Films with (10-11) faces and their mean nearest-neighbour distance and surface energy

Calculations with the unnamed plane-wave code at the PBEsol level have now been completed for 12 films with (10-11) faces, and the table gives their mean nearest-neighbour distance and surface energy.

<table>
<tr><th>crystal</th><th>crystal structure</th><th>film</th><th>mean nearest-neighbour distance (Å)</th><th>surface energy (J/m²)</th></tr>
<tr><td>GeO2(10-11)</td><td>P3_121</td><td>10.3 Å</td><td>1.719</td><td>1.3</td></tr>
<tr><td>Fe2O3(10-11)</td><td>R-3c</td><td>7.8 Å</td><td>1.822</td><td>1.6</td></tr>
<tr><td>ZrB2(10-11)</td><td>P6/mmm</td><td>6.5 Å</td><td>1.993</td><td>3.2</td></tr>
<tr><td>CaSnO3(10-11)</td><td>R-3</td><td>4.5 Å</td><td>2.113</td><td>1.0</td></tr>
<tr><td>Zr3O2(10-11)</td><td>R-3c</td><td>11.5 Å</td><td>2.184</td><td>1.9</td></tr>
<tr><td>NbCo6Ge6(10-11)</td><td>P6/mmm</td><td>7.5 Å</td><td>2.380</td><td>1.8</td></tr>
<tr><td>Ti(10-11)</td><td>P6/mmm</td><td>6.8 Å</td><td>2.632</td><td>2.2</td></tr>
<tr><td>Ag6Au7(10-11)</td><td>R-3m</td><td>4.6 Å</td><td>2.728</td><td>1.0</td></tr>
<tr><td>SrMg2As2(10-11)</td><td>P-3m1</td><td>10.1 Å</td><td>2.730</td><td>0.6</td></tr>
<tr><td>GeBi2Te2Se2(10-11)</td><td>R-3m</td><td>7.1 Å</td><td>2.759</td><td>0.3</td></tr>
<tr><td>In3Au2Sn(10-11)</td><td>R-3m</td><td>4.0 Å</td><td>2.776</td><td>0.7</td></tr>
<tr><td>Te(10-11)</td><td>P3_121</td><td>12.8 Å</td><td>2.885</td><td>0.3</td></tr>
</table>

Looking across the table, surface energy tends to fall as mean nearest-neighbour distance rises, although the trend is not strict. Against this trend, Ti(10-11) has a larger mean nearest-neighbour distance than GeO2(10-11) (2.632 Å and 1.719 Å), but its surface energy of 2.2 J/m² is higher than the 1.3 J/m² of GeO2(10-11). At 2.885 Å, the mean nearest-neighbour distance of Te(10-11) is the largest in the set, while GeO2(10-11) comes lowest with 1.719 Å.